## Volume per atom and density calculated for crystals of space group I4/m that contain tellurium

For 13 crystals of space group I4/m that contain tellurium, we calculated the volume per atom and density with PET-OMAD-S, using UPET. The results are collected in the table below. The column for the mean atomic mass is derived from the formula rather than from the calculations.

```
crystal	mean atomic mass (u)	volume per atom (Å³)	density (g/cm³)
Hf5Te4	155.87	23.42	11.05
Zr5Te4	107.39	24.39	7.31
Tl2TeS4	94.94	27.49	5.73
CdPb4Te5	157.92	32.09	8.17
Mg5TeSe4	56.50	21.34	4.40
Mg5TeS4	37.74	19.09	3.28
B2Te5	94.23	25.45	6.15
Ba2CaTeO6	53.83	15.03	5.95
Mg2CdWTe6	111.05	29.34	6.29
Ti5Te4	83.30	20.74	6.67
Tl2Te5	149.54	33.90	7.32
Y5AuTe4	115.19	27.48	6.96
In2Te5	123.95	33.16	6.21
```

The volume per atom ranges from 15.03 Å³ for Ba2CaTeO6 to 33.90 Å³ for Tl2Te5. The volume per atom and the mean atomic mass broadly rise together: a larger volume per atom usually goes with a higher mean atomic mass. Compared with Hf5Te4, Tl2TeS4 has a larger volume per atom (27.49 Å³ versus 23.42 Å³) but a mean atomic mass that is lower (94.94 u versus 155.87 u), contrary to the general tendency. The volume per atom shows no monotonic trend through the series Ti5Te4 20.74 Å³, Zr5Te4 24.39 Å³, Hf5Te4 23.42 Å³, in which one element moves down its group.